Table of elastic constant C12, shear modulus and maximum zone-centre phonon frequency without LO shift, crystals that contain calcium

For 12 crystals that contain calcium, the elastic constant C12, shear modulus and maximum zone-centre phonon frequency without LO shift were calculated with SevenNet-0 using SevenNet 0.13.0. The results are collected in the following table.

```
crystal        structure  C12 (GPa)  shear modulus (GPa)  max. phonon at Γ, no LO shift (cm⁻¹)
SrCa6Pb           P4/mmm       15.0                  6.2                                154.76
CaYPS             P4/mmm       64.6                 38.6                                259.33
CaFeCO2           P4/mmm      144.4                 69.7                                990.01
CaLa2Cu2O6        I4/mmm       88.6                 42.4                                599.05
CaPbS2              R-3m       32.1                 27.5                                254.53
CaMoSnO6            P312      102.1                 34.4                                702.98
Ca2Hg3Si            R-3m       39.1                  9.3                                183.34
Ca2VMnO6          P4/mmm       98.8                 62.6                                562.25
Ba2Ca2Zn3HgO8     P4/mmm       95.3                 34.6                                610.37
CaZnO2          I4_1/amd       62.5                 48.1                                475.13
CaHf2PbO6         P4/mmm       85.6                 82.5                                793.52
CaTi2SnO6          Fm-3m      110.2                 88.2                                818.10
```

A higher maximum zone-centre phonon frequency without LO shift generally goes together with a higher elastic constant C12 in this table. CaHf2PbO6 and Ca2VMnO6 run against this tendency. CaHf2PbO6 has the higher maximum zone-centre phonon frequency without LO shift of the two (793.52 cm⁻¹ against 562.25 cm⁻¹), yet its elastic constant C12 is lower (85.6 GPa against 98.8 GPa). The elastic constant C12 ranges from 15.0 GPa for SrCa6Pb to 144.4 GPa for CaFeCO2.

Calculations of this kind do not establish whether all of these crystals can be made, and some of them exist only on paper.